Here you find 7 crystals of space group Pm that contain nitrogen with their volume per atom and density, all calculated with PET-OMAD-S using UPET 0.3.1.

| crystal | volume per atom (Å³) | density (g/cm³) |
|---|---|---|
| ScAl2GaN4 | 11.6 | 4.0 |
| Al3BN4 | 9.3 | 3.3 |
| V3In3N8 | 14.5 | 5.0 |
| Al4In6As2P7N | 22.7 | 4.3 |
| Zn3MoN4 | 12.3 | 5.9 |
| Al5GaN6 | 10.6 | 3.8 |
| Al6GaSbN8 | 11.4 | 4.3 |

The density ranges from 3.3 g/cm³ for Al3BN4 up to 5.9 g/cm³ for Zn3MoN4. A higher density tends to come with a larger volume per atom here, although the pattern is not strict. Not every pair fits. The volume per atom of Zn3MoN4 is smaller than that of Al4In6As2P7N (12.3 Å³ against 22.7 Å³), although the density of Zn3MoN4 is higher (5.9 g/cm³ against 4.3 g/cm³). Mean atomic mass in u, divided by volume per atom in Å³, and multiplied by 1.6605: that is the density in g/cm³.